## Crystals of space group Pm, with calculated effective electron mass and effective hole mass

Here you will find 13 crystals of space group Pm, each with its effective electron mass and effective hole mass. None of these values are measured. They come from LDA calculations run in VASP.

```
crystal      electron mass (mₑ)  hole mass (mₑ)
Hf2GeSnO8                  0.47           2.977
YAlGa2N4                   0.23           2.041
BaCaHf2O6                  0.52           1.661
ScAlGa2N4                  0.28           1.354
Ba4I5Cl3                   0.64           0.923
Y2ScGaN4                   0.42           0.915
Mg3Zn5O8                   0.24           0.726
Ga3AlN4                    0.23           0.601
MgZn2CdO4                  0.17           0.539
Zn3BeCd4S8                 0.17           0.442
AlGaIn2N4                  0.14           0.356
Zn3BeCd4Se8                0.09           0.247
Zn3BeCd4Te8                0.09           0.226
```

As a rule, the effective hole mass is larger where the effective electron mass is larger. This is a tendency, not a strict law. Y2ScGaN4 and YAlGa2N4 go against this tendency. Y2ScGaN4 has the larger effective electron mass of the two (0.42 mₑ against 0.23 mₑ), yet its effective hole mass (0.915 mₑ) is smaller than that of YAlGa2N4 (2.041 mₑ). Likewise, the effective electron mass of Ba4I5Cl3 (0.64 mₑ) is larger than the effective electron mass of Hf2GeSnO8 (0.47 mₑ), whereas the effective hole mass of Ba4I5Cl3 (0.923 mₑ) is smaller than that of Hf2GeSnO8 (2.977 mₑ). On average, the effective electron mass is 0.13 mₑ for the 4 crystals that contain cadmium, and 0.35 mₑ for the rest.